Calculations with LDA in CP2K 2026.2 gave the shear modulus, lattice parameter a and minimum optical phonon frequency of 6 crystals of space group P4mm. The table shows the results.

| crystal | shear modulus (GPa) | a (Å) | min. optical phonon at Γ (cm⁻¹) |
|---|---|---|---|
| CdSnTeSe | 18 | 4.147 | 25 |
| PbTiO3 | 59 | 3.849 | 80 |
| CuPbO2 | 30 | 3.824 | 134 |
| Rb2Ca2SbAs | 11 | 5.140 | 43 |
| Zn4Te3Se | 16 | 4.142 | 27 |
| Ni4Te3Se | 28 | 3.592 | 36 |

The shear modulus is highest for PbTiO3, at 59 GPa. It is lowest for Rb2Ca2SbAs, at 11 GPa. There is an inverse trend between the lattice parameter a and the shear modulus. Crystals with a larger lattice parameter a mostly show a lower shear modulus. PbTiO3 and Ni4Te3Se go against this trend. PbTiO3 has the larger lattice parameter a of the two, 3.849 Å against 3.592 Å. Yet its shear modulus is higher: 59 GPa against 28 GPa. PbTiO3 and CuPbO2 match closely in lattice parameter a (3.849 Å, 3.824 Å). Yet the shear modulus of PbTiO3 is 59 GPa, while that of CuPbO2 is 30 GPa.